## Computed band gap and mean nearest-neighbour distance of sheets that contain gallium

The following table holds the band gap and mean nearest-neighbour distance of 10 sheets that contain gallium. Each value was obtained from a PBE+D3 calculation in VASP.

| crystal | form | band gap (eV) | mean nearest-neighbour distance (Å) |
|---|---|---|---|
| Al5GaSe3S3 | single layer | 1.82 | 2.3591 |
| AlGa5Se3S3 | single layer | 1.87 | 2.3788 |
| GaInS2 | turned 180°, S over S | 1.50 | 2.4480 |
| Ga2TeS | single layer | 0.91 | 2.4849 |
| GaCuTe2 | single layer | 0.00 | 2.5103 |
| Ga2TeSe | single layer | 1.24 | 2.5192 |
| GaInSe2 | turned 180°, Se over Se | 1.09 | 2.5776 |
| LiGaTe2 | single layer | 0.00 | 2.6998 |
| GaInTe2 | single layer | 1.27 | 2.7028 |
| NaGaTe2 | single layer | 0.00 | 2.8967 |

Crystals with a larger band gap tend to have a smaller mean nearest-neighbour distance. One exception is GaInTe2. Its band gap of 1.27 eV exceeds the 0.00 eV of GaCuTe2, but its mean nearest-neighbour distance (2.7028 Å) is larger than that of GaCuTe2 (2.5103 Å). The comparison of Ga2TeSe and Ga2TeS likewise runs against the tendency. Ga2TeSe has a band gap of 1.24 eV, which is larger than the 0.91 eV of Ga2TeS. Its mean nearest-neighbour distance of 2.5192 Å is nevertheless larger than the 2.4849 Å of Ga2TeS. The mean nearest-neighbour distance ranges from 2.3591 Å for Al5GaSe3S3 to 2.8967 Å for NaGaTe2.